Overview of minimum direct gaps in crystals that contain oxygen

For 9 crystals that contain oxygen, the table gives the minimum direct gaps calculated with LDA in SIESTA 5.4.2. Before these calculations, all structures were relaxed with PBE. The column for mean atomic mass is derived from the formula alone.

| crystal | structure | minimum direct gap (eV) | mean atomic mass (u) |
|---|---|---|---|
| Y2ScNbO7 | Cm | 4.2 | 38.9 |
| KCaCO3F | P-6m2 | 4.1 | 22.6 |
| SrHf2PbO6 | Pmm2 | 3.2 | 74.8 |
| YTaO4 | P-4m2 | 2.6 | 55.6 |
| MgGeO3 | I4/mcm | 2.0 | 29.0 |
| MgGaInO4 | R3m | 1.9 | 39.0 |
| SiCO4 | P4/nbm | 1.2 | 17.3 |
| ZrFe2PbO6 | R3 | 0.8 | 50.6 |
| Ba2SrSn3O9 | Cmmm | 0.5 | 57.5 |

Mean atomic mass shows no clear dependence on minimum direct gap here. With 4.2 eV, Y2ScNbO7 has the largest minimum direct gap listed, while Ba2SrSn3O9 has the smallest at 0.5 eV.